**Crystals of space group C2/m compared by density and mean nearest-neighbour distance**

The density and mean nearest-neighbour distance listed here for 10 crystals of space group C2/m are calculated values (r2SCAN, VASP). Unlike the other columns, the mean atomic mass is fixed by the formula alone.

\begin{tabular}{lrrr}
\hline
crystal & density (g/cm³) & mean atomic mass (u) & mean nearest-neighbour distance (Å) \\
\hline
YAl5N6 & 4.552 & 26 & 2.0328 \\
Ti2CN & 5.141 & 30 & 2.1244 \\
AlGaCu2O4 & 5.719 & 36 & 1.8808 \\
NbVSi4 & 5.195 & 43 & 2.5798 \\
Ga2S3 & 4.018 & 47 & 2.3022 \\
Zr3MoC4 & 7.077 & 52 & 2.2693 \\
Cd4PbTe5 & 7.330 & 129 & 3.0382 \\
CuAu3Sn4 & 10.705 & 141 & 2.7306 \\
HgPdPtTe3 & 9.675 & 147 & 2.6803 \\
Ta10NbV & 15.237 & 163 & 2.8105 \\
\hline
\end{tabular}

On the whole, the mean nearest-neighbour distance is larger for crystals whose mean atomic mass is higher. Not every pair fits. Although the mean atomic mass of Zr3MoC4 is higher than that of NbVSi4 (52 u, 43 u), its mean nearest-neighbour distance, 2.2693 Å, is smaller than the 2.5798 Å of NbVSi4. HgPdPtTe3 is another exception: its mean atomic mass is higher than that of Cd4PbTe5 (147 u against 129 u), yet its mean nearest-neighbour distance, 2.6803 Å, is smaller than the 3.0382 Å of Cd4PbTe5. Cd4PbTe5 has the largest mean nearest-neighbour distance in the table (3.0382 Å), and AlGaCu2O4 has the smallest mean nearest-neighbour distance (1.8808 Å).